This table collects the distance to the site's neighbours and change in volume per atom of 11 point defects in crystals that contain platinum. The values come from r2SCAN calculations carried out in VASP 6.6.1.

| crystal | crystal structure | defect | mean distance to neighbours (Å) | change in volume (%) |
|---|---|---|---|---|
| Pt2Si | I4/mmm | Co-doped, cell of 24 atoms | 2.64 | -1.7 |
| YPtBi | R3m | 25% Zn, −1.5% biaxial strain in the (111) plane | 2.93 | 3.0 |
| BaPt5 | P6/mmm | 10% Ag | 2.74 | 1.0 |
| TiPt3 | Cu3Au type | W-doped, cell of 32 atoms | 2.77 | 0.3 |
| ScPt3 | Cu3Au type | 4.17% Li | 2.79 | -0.2 |
| PtS | P4_2/m | 12.5% Bi | 2.69 | 5.5 |
| TaPt3 | Pmmn | 16.7% Zn | 2.79 | -0.9 |
| PtSn2 | fluorite | Al-doped, cell of 24 atoms | 2.69 | -1.9 |
| In7Pt3 | Im-3m | 7.14% Ga | 2.83 | -1.5 |
| BaPt | NiAs type | 25% Al | 2.42 | 5.7 |
| PtAs2 | Pa-3 | Co-doped, cell of 24 atoms | 2.39 | -1.7 |

Sorting by distance to the site's neighbours gives no consistent order in change in volume per atom.